Table of formation energy and density for crystals of space group R-3m

For 15 crystals of space group R-3m, the formation energy and density were calculated with PBEsol in VASP and collected in the table below. Mean atomic masses were taken from the composition given by each formula and were not part of the calculated results.

| crystal | mean atomic mass (u) | formation energy (eV/atom) | density (g/cm³) |
|---|---|---|---|
| CeIr3 | 179.2 | -0.554 | 17.03 |
| SnPb4Te5 | 158.6 | -0.357 | 7.99 |
| VW | 117.4 | -0.069 | 13.59 |
| Cu3Pt2 | 116.2 | -0.047 | 14.73 |
| InAg | 111.3 | 0.014 | 9.21 |
| Ga2GeTe4 | 103.2 | -0.056 | 6.65 |
| Cu4Pt | 89.9 | -0.038 | 12.08 |
| InNi | 86.8 | 0.068 | 9.14 |
| Au2O3F | 76.8 | -0.110 | 8.08 |
| TiMo | 71.9 | 0.173 | 7.61 |
| Cs4GeSnCl12 | 63.8 | -1.544 | 3.51 |
| Ti2Fe4SnC | 56.2 | 0.087 | 8.11 |
| ScGaGeO | 50.8 | -1.303 | 5.21 |
| Sc4CuAg3O8 | 43.4 | -2.359 | 5.41 |
| Si7C | 26.1 | 0.439 | 2.36 |

The highest formation energy was calculated for Si7C, at 0.439 eV/atom, and the lowest formation energy for Sc4CuAg3O8, at -2.359 eV/atom. In these data, the density did not follow the formation energy in any recognisable way. Taken separately, the 3 crystals that contain oxygen averaged -1.257 eV/atom in formation energy, while the others averaged -0.157 eV/atom.